## Young's modulus, elastic constant C11 and density for a set of crystals of two elements

Listed here are 16 crystals of two elements together with their Young's modulus, elastic constant C11 and density, each calculated with rev-vdW-DF2 in VASP.

| crystal | structure | Young's modulus (GPa) | C11 (GPa) | density (g/cm³) |
|---|---|---|---|---|
| HgI | I4/mmm | 20 | 16 | 7.7 |
| HS | P4_12_12 | 15 | 17 | 1.8 |
| MgI2 | CdI2 type | 26 | 48 | 4.5 |
| HgO | P3_221 | 38 | 56 | 10.8 |
| ZnTe | zinc blende | 57 | 65 | 5.5 |
| MnCl2 | R-3m | 31 | 66 | 3.1 |
| FeBr2 | CdI2 type | 33 | 66 | 4.9 |
| TiSe2 | CdI2 type | 67 | 113 | 5.3 |
| HfSe2 | CdI2 type | 61 | 118 | 7.5 |
| CdO | wurtzite | 44 | 128 | 6.4 |
| ZrS2 | P6_3mc | 54 | 133 | 3.8 |
| TaSe2 | CdI2 type | 75 | 139 | 8.6 |
| GeS2 | P4_2/nmc | 46 | 140 | 3.4 |
| PtS2 | P6_3mc | 74 | 174 | 7.5 |
| Cu3Pt | Cu3Au type | 155 | 219 | 12.6 |
| NiO | P4/nmm | 91 | 431 | 6.0 |

On the whole, the elastic constant C11 is higher where the Young's modulus is higher, though the tendency is not strict. Comparing TiSe2 with GeS2 gives a counterexample. The Young's modulus is higher for TiSe2 (67 GPa against 46 GPa), while the elastic constant C11 is lower (113 GPa against 140 GPa).